How films that contain phosphorus compare in surface energy, minimum direct gap, electron affinity and ionisation energy

The table below lists the surface energy, minimum direct gap, electron affinity and ionisation energy of 9 films that contain phosphorus, all calculated with PBEsol in SIESTA 5.4.2.

\begin{tabular}{lrrrrrr}
\hline
crystal & crystal structure & film & surface energy (J/m²) & minimum direct gap (eV) & electron affinity (eV) & ionisation energy (eV) \\
\hline
AlGa4P5(11-20) & R3m & 3.9 Å & 0.750 & 2.09 & 3.719 & 5.600 \\
Ga4InP5(11-20) & R3m & 3.9 Å & 0.676 & 2.02 & 3.610 & 5.431 \\
Al2Ga3P5(11-20) & R3m & 7.7 Å & 0.956 & 1.50 & 4.212 & 5.369 \\
In4As2PN(11-20) & R3m & 8.1 Å & 0.439 & 0.76 & 4.334 & 5.092 \\
Ga3AsP2(010) & Imm2 & 17.5 Å & 0.895 & 1.55 & 4.195 & 5.038 \\
In5As2P3(11-20) & R3m & 6.3 Å & 0.682 & 0.75 & 4.510 & 5.010 \\
Ga3As2P(010) & Imm2 & 11.8 Å & 0.713 & 1.48 & 4.009 & 4.982 \\
Ga2In3As2P3(010) & Imm2 & 8.2 Å & 0.675 & 1.03 & 4.004 & 4.889 \\
Li2AgP(0001) & P6\_3/mmc & 3.8 Å & 0.585 & 0.18 & 1.506 & 1.685 \\
\hline
\end{tabular}

At the top stands AlGa4P5(11-20), whose minimum direct gap of 2.09 eV is the largest in the table. At the other end lies Li2AgP(0001), at 0.18 eV. A higher ionisation energy generally goes with a larger minimum direct gap here, although individual crystals may not follow it. One pair that goes against it is In4As2PN(11-20) and Ga3As2P(010). Although In4As2PN(11-20) has the higher ionisation energy, 5.092 eV compared with 4.982 eV, its minimum direct gap of 0.76 eV is smaller than the 1.48 eV of Ga3As2P(010). The same holds for In5As2P3(11-20) compared with Ga2In3As2P3(010). Although In5As2P3(11-20) has a higher ionisation energy (5.010 eV versus 4.889 eV), its minimum direct gap of 0.75 eV is smaller than the value of 1.03 eV for Ga2In3As2P3(010). Splitting the table helps: the 6 entries that contain gallium average 1.61 eV in minimum direct gap, the remaining ones 0.56 eV.